### Crystals of space group P-3m1 and their elastic constant C33, c-axis thermal expansion coefficient at 300 K, mean nearest-neighbour distance and elastic constant C13

The elastic constant C33, c-axis thermal expansion coefficient at 300 K, mean nearest-neighbour distance and elastic constant C13 shown here for 14 crystals of space group P-3m1 were obtained by calculation, with PET-OMAD-S as the method and UPET 0.3.1 as the program.

| crystal | C33 (GPa) | c-axis thermal expansion coefficient at 300 K (×10⁻⁶/K) | mean nearest-neighbour distance (Å) | C13 (GPa) |
|---|---|---|---|---|
| Rb2PdC2 | 241 | -8.29 | 2.15 | 10 |
| Cs2PdC2 | 217 | -8.11 | 2.21 | 11 |
| ZrTaN2 | 572 | -5.40 | 2.23 | 183 |
| HfTaN2 | 583 | -2.13 | 2.24 | 188 |
| SiGe | 165 | 0.47 | 2.39 | 34 |
| TaMoC2 | 691 | 0.99 | 2.21 | 210 |
| HfMoC2 | 548 | 1.91 | 2.24 | 193 |
| BaCd2P2 | 87 | 4.05 | 2.76 | 33 |
| CaCd2P2 | 89 | 4.51 | 2.67 | 34 |
| TiTaN2 | 618 | 4.63 | 2.15 | 189 |
| InAg2Au | 166 | 7.01 | 2.88 | 82 |
| In3Pd2 | 195 | 11.63 | 2.73 | 67 |
| SrMg2As2 | 83 | 23.06 | 2.77 | 24 |
| BaMg2Bi2 | 54 | 28.97 | 3.07 | 20 |

On the whole, crystals with a larger mean nearest-neighbour distance also have a larger c-axis thermal expansion coefficient at 300 K, though the pattern is not without exceptions. HfTaN2 does not fit this tendency: its mean nearest-neighbour distance is larger than that of TiTaN2 (2.24 Å against 2.15 Å), yet its c-axis thermal expansion coefficient at 300 K is smaller (-2.13 ×10⁻⁶/K against 4.63 ×10⁻⁶/K). Consider the series TiTaN2 4.63 ×10⁻⁶/K, ZrTaN2 -5.40 ×10⁻⁶/K, HfTaN2 -2.13 ×10⁻⁶/K. Only one element changes, moving down its group, and the c-axis thermal expansion coefficient at 300 K does not follow a single direction.